For 10 point defects in crystals that contain sulfur, the substitution energy and maximum atomic spin moment given here were obtained from PBE calculations carried out with VASP 6.6.1.

\begin{tabular}{lrrrr}
\hline
crystal & crystal structure & defect & substitution energy (eV) & max. spin moment of an atom (μB) \\
\hline
CaS & zinc blende & As-doped, cell of 32 atoms & 3.498 & 0.3 \\
Sn2Se3S & – & Al-doped, sheet, cell of 36 atoms & -0.323 & 0.0 \\
Cs4SnS4 & P-43m & N-doped, cell of 36 atoms & 4.123 & 0.6 \\
MnS & R-3m & Cd-doped, cell of 28 atoms & 0.427 & 4.2 \\
FeCu2GeS4 & I-42m & Sb-doped, cell of 32 atoms & 1.062 & 3.1 \\
Sr2SeS & P4/mmm & Sb-doped, cell of 32 atoms & 3.742 & 0.2 \\
AlInS3 & R32 & Zn-doped, cell of 30 atoms & 1.074 & 0.1 \\
Sn2SeS3 & Ima2 & Fe-doped, cell of 24 atoms & 0.679 & 1.7 \\
Co3S4 & Fd-3m & Ga-doped, cell of 28 atoms & -0.117 & 0.7 \\
MnCd2S3 & P3m1 & Se-doped, cell of 24 atoms & 0.177 & 4.3 \\
\hline
\end{tabular}

Across these entries, the substitution energy does not follow the maximum atomic spin moment in any recognizable way. The maximum atomic spin moment is largest for Se-doped MnCd2S3, at 4.3 μB, and smallest for Al-doped Sn2Se3S, at 0.0 μB.